The distance to the site's neighbours, density of states near the Fermi level and change in volume per atom of point defects in crystals that contain platinum

This table gives calculated values of the distance to the site's neighbours, density of states near the Fermi level and change in volume per atom for 17 point defects in crystals that contain platinum. The calculations were carried out with PBEsol in VASP.

```
crystal      crystal structure                                             defect  mean distance to neighbours (Å)  DOS within 0.4 eV of the Fermi level (states/eV per atom)  change in volume (%)
PdPtTe2                   Pmmm                                             25% Ag                           2.7167                                                        0.3                  2.16
Al2CuPt                   P4mm                         Ni-doped, cell of 32 atoms                           2.6417                                                        0.3                 −1.00
MnPtSb                P4_2/mmc                                           12.5% Cu                           2.9233                                                        0.5                 −0.65
Fe2Co3Pt3                P-4m2                                           12.5% Cu                           2.5841                                                        1.0                 −0.08
LiPt7                    Fm-3m                         Cu-doped, cell of 32 atoms                           2.7122                                                        0.9                 −0.58
PtSb2                     Pa-3                         Cu-doped, cell of 24 atoms                           2.6500                                                        0.3                 −0.23
Ni3PtSiGe                 P3m1                                             25% Pd                           2.5257                                                        0.5                 −0.65
Fe2Co2Ni7Pt               Pmm2                                           14.3% Cu                           2.5199                                                        1.0                  0.75
PtIr3                     Pmmn                                           12.5% Au                           2.7583                                                        1.1                  0.37
FeCoNiPt                  Pmmm                                             25% Pd                           2.6266                                                        0.8                  2.51
CoCuPt                    P3m1                                             25% Ag                           2.6720                                                        1.0                  3.02
Co2Pt                CdI2 type                                           11.1% Cu                           2.6080                                                        1.0                 −1.21
NiPt3Si4                    Pm                                             25% As                           2.6399                                                        0.3                  3.92
PdPt4                     C2/m  12.5% Ni, +0.5% biaxial strain in the (001) plane                           2.7306                                                        1.5                 −1.84
PtRhW6                  P4/mmm                         Zn-doped, cell of 32 atoms                           2.7786                                                        0.8                 −0.26
ZnAu5Pt6                 P-6m2                                           6.67% Ag                           2.8243                                                        0.5                 −0.14
Fe5Ni3Pt2               P4/mmm                                             10% Ru                           2.6616                                                        0.9                  0.88
```

The largest distance to the site's neighbours in the table belongs to MnPtSb with 12.5% Cu (2.9233 Å), while Fe2Co2Ni7Pt with 14.3% Cu has the smallest (2.5199 Å). The distance to the site's neighbours does not follow the change in volume per atom in any evident way here. If the table is divided into the 5 crystals that contain nickel and the others, the mean distance to the site's neighbours of the two groups is 2.5947 Å and 2.7167 Å respectively.